For 8 crystals that contain tellurium, the minimum direct gaps given below were calculated with rSCAN, using GPAW 26.7.0. Structural relaxation preceded these calculations and was performed with PBE. The mean atomic mass is not a result of the calculations. It follows from the chemical formula.

| crystal | minimum direct gap (eV) | mean atomic mass (u) |
|---|---|---|
| BeTe (wurtzite) | 3.160 | 68.31 |
| MgTe (wurtzite) | 2.998 | 75.95 |
| MgZnTe2 (P3m1) | 1.888 | 86.22 |
| MgCd2Te3 (I-4m2) | 1.559 | 105.32 |
| CdTe (wurtzite) | 1.059 | 120.00 |
| ScCuTe2 (R-3m) | 0.880 | 90.93 |
| Te5Se (P2) | 0.439 | 119.50 |
| ZnHgTeSe (Pmm2) | 0.145 | 118.14 |

Of the crystals listed, BeTe has the largest minimum direct gap (3.160 eV) and ZnHgTeSe the smallest (0.145 eV). In general, the mean atomic mass is lower where the minimum direct gap is larger. CdTe and ZnHgTeSe are one exception. CdTe has the larger minimum direct gap of the two, 1.059 eV compared with 0.145 eV, while its mean atomic mass, 120.00 u, is higher than that of ZnHgTeSe, 118.14 u. The 3 crystals in the table that contain magnesium differ in mean minimum direct gap from the others: 2.148 eV compared with 1.137 eV.